For 14 crystals of space group P-6m2 that contain nitrogen, the table gives mean nearest-neighbour distance and minimum direct gap. The values come from PBE+D3(BJ) calculations run in VASP 6.6.1.

| crystal | mean nearest-neighbour distance (Å) | minimum direct gap (eV) |
|---|---|---|
| CaScH2N | 2.18 | 0.6 |
| Al2PN | 2.11 | 0.6 |
| InBAsN | 2.01 | 0.7 |
| Ga4PN3 | 2.00 | 0.2 |
| Ga6PN5 | 1.94 | 0.2 |
| AlGa5N6 | 1.85 | 1.7 |
| Ga3AlN4 | 1.84 | 1.8 |
| AlGa3B4P4N4 | 1.83 | 0.5 |
| AlGa2N3 | 1.83 | 1.8 |
| AlGa3B2N6 | 1.74 | 1.5 |
| B2SbN3 | 1.72 | 0.3 |
| AlGaB2N4 | 1.68 | 2.2 |
| B4AsN3 | 1.62 | 0.4 |
| B6PN5 | 1.53 | 0.5 |

Ga3AlN4 and AlGa3B4P4N4 have nearly the same mean nearest-neighbour distance, 1.84 Å and 1.83 Å, but clearly different minimum direct gaps, 1.8 eV and 0.5 eV. The mean nearest-neighbour distance and the minimum direct gap of these crystals vary independently, as far as the table shows. Averaged over the 7 crystals that contain aluminium, the minimum direct gap is 1.4 eV. The remaining crystals average 0.4 eV.